Values of volume per atom, maximum zone-centre phonon frequency without LO shift and elastic constant C13 in a set of crystals that contain germanium

For 8 crystals that contain germanium, the volume per atom, maximum zone-centre phonon frequency without LO shift and elastic constant C13 were calculated with PET-OMat-S using UPET 0.3.1, and the results are collected below.

```
crystal,structure,volume per atom (Å³),"max. phonon at Γ, no LO shift (cm⁻¹)",C13 (GPa)
Ac3Ge,P6_3/mmc,35.10,109.2,27
ZrAgGe,I4/mmm,18.75,211.2,58
Ge4SnPb,P3m1,29.18,239.4,22
VFeGe,P-62m,13.20,318.6,127
Ni2Ru2SiGe,P-6m2,12.55,351.4,145
Ru3Mo3SiGe2,P-6,14.74,399.9,172
Si7Ge2C,R3m,18.91,729.6,44
Si3GeSn2C4,P3m1,14.73,792.4,67
```

Across the table, a higher elastic constant C13 generally occurs with a smaller volume per atom. Ru3Mo3SiGe2 runs against this trend: its elastic constant C13 is higher than that of VFeGe (172 GPa against 127 GPa), yet its volume per atom is larger (14.74 Å³ against 13.20 Å³).